Table of calculated mean nearest-neighbour distance and surface energy: films that contain nickel

Calculations with MACE-MPA-0 in MACE 0.3.16 were carried out for 11 films that contain nickel. The resulting mean nearest-neighbour distance and surface energy are summarized in the table.

```
crystal            crystal structure    film  mean nearest-neighbour distance (Å)  surface energy (J/m²)
CoNiPt2Si2(11-20)                R3m   5.8 Å                               2.2802                    1.7
NiPtSiGe(010)                 P2_1/m   5.3 Å                               2.3358                    1.3
Fe2Ni(0001)                    P-3m1  12.3 Å                               2.3955                    2.6
FeNi3(100)                      Pmmn   8.0 Å                               2.4406                    2.2
NiRuGe2(100)                    P2_1  14.3 Å                               2.4427                    1.2
AlNiCu(110)                     I4mm   8.2 Å                               2.4573                    1.4
FeNi2Pd(100)                  I4/mmm   3.6 Å                               2.4670                    1.8
Ni5Pd(001)                      P2/m  18.3 Å                               2.4922                    2.4
NiCu5(100)                      C2/m  15.0 Å                               2.5104                    1.6
ZnFeNiSn(110)                   P4mm   6.4 Å                               2.5581                    0.7
Ni2Mo(110)                      Immm  10.5 Å                               2.5656                    2.3
```

Values of the surface energy range from 0.7 J/m² for ZnFeNiSn(110) to 2.6 J/m² for Fe2Ni(0001). A clear correlation between mean nearest-neighbour distance and surface energy is not found in the present data. Nearly matching mean nearest-neighbour distances (2.5581 Å and 2.5656 Å) are found for ZnFeNiSn(110) and Ni2Mo(110), yet their surface energies of 0.7 J/m² and 2.3 J/m² are clearly distinct.